# Calculated density, volume per atom and formation energy for crystals of space group C2/c

For 9 crystals of space group C2/c, I calculated the density, volume per atom and formation energy with r2SCAN in GPAW, and the results are in the table below. The mean atomic mass in the table is not a calculated result. It follows directly from the formula.

| crystal | density (g/cm³) | volume per atom (Å³) | formation energy (eV/atom) | mean atomic mass (u) |
|---|---|---|---|---|
| Ag2PbO2 | 8.6 | 17.66 | -0.628 | 91 |
| SiGe2 | 4.4 | 21.90 | 0.011 | 58 |
| NaSbS2 | 3.6 | 24.26 | -0.830 | 52 |
| LiSbS2 | 3.7 | 21.42 | -0.797 | 48 |
| SiGe2SnO8 | 6.1 | 9.58 | -2.021 | 35 |
| Na3BSeS2 | 2.4 | 21.69 | -1.083 | 32 |
| VZnF5 | 4.0 | 12.55 | -2.918 | 30 |
| MgVF5 | 3.3 | 12.37 | -3.455 | 24 |
| SiO2 | 2.3 | 14.28 | -2.932 | 20 |

Looking at density, Ag2PbO2 comes out highest at 8.6 g/cm³ and SiO2 lowest at 2.3 g/cm³. On the whole, the mean atomic mass rises with the density in this table. SiGe2SnO8 doesn't follow this. Its density is higher than that of NaSbS2 (6.1 g/cm³ against 3.6 g/cm³), yet its mean atomic mass, 35 u, is lower than the 52 u of NaSbS2. The lower density of NaSbS2 comes entirely from the space its atoms occupy. Each takes 24.26 Å³ on average, while those of SiGe2SnO8 take 9.58 Å³, and this difference outweighs the heavier atoms of NaSbS2. Averaged over the 3 crystals that contain oxygen, the density comes to 5.7 g/cm³. For the rest it is 3.6 g/cm³.